# Calculated density, volume per atom, formation energy and density of states near the Fermi level of crystals that contain tellurium

The density, volume per atom, formation energy and density of states near the Fermi level of 12 crystals that contain tellurium were calculated with rev-vdW-DF2 in VASP and are listed below. Whether each of these crystals can actually be made is not established by the calculations, and some are known only on paper.

```
crystal     structure  density (g/cm³)  volume per atom (Å³)  formation energy (eV/atom)  DOS within 0.2 eV of the Fermi level (states/eV per atom)
FeNiTeSe         Pmm2              6.8                19.507                      -0.172                                                       0.80
FeTe2            Pnnm              8.2                21.083                      -0.221                                                       0.13
PdTeSe           P3m1              7.8                22.160                      -0.323                                                       0.46
FeSbTe2S2       P-6m2              6.2                22.273                      -0.043                                                       0.65
CuTe             Pmmn              7.0                22.673                      -0.047                                                       0.36
FePTe3            R-3              6.7                23.283                      -0.035                                                       0.58
TaFeTe4         P-6m2              8.2                25.127                      -0.177                                                       0.80
HfWTe3S          P3m1              8.4                25.584                      -0.570                                                       0.35
SiTe3O             Cm              5.4                26.060                      -0.075                                                       0.32
CrPTe3           C2/m              5.7                26.964                      -0.010                                                       0.36
TaGe2AsTe5       P3m1              7.1                27.115                      -0.026                                                       0.61
HgGe2SnTe5       P3m1              7.1                28.683                      -0.078                                                       0.58
```

Crystals with a higher density mostly have a lower formation energy. Counterexample: TaGe2AsTe5 and SiTe3O. Density: 7.1 g/cm³ and 5.4 g/cm³. Formation energy: -0.026 eV/atom and -0.075 eV/atom. So TaGe2AsTe5 has the higher density and yet the higher formation energy. The formation energy is highest for CrPTe3 (-0.010 eV/atom) and lowest for HfWTe3S (-0.570 eV/atom).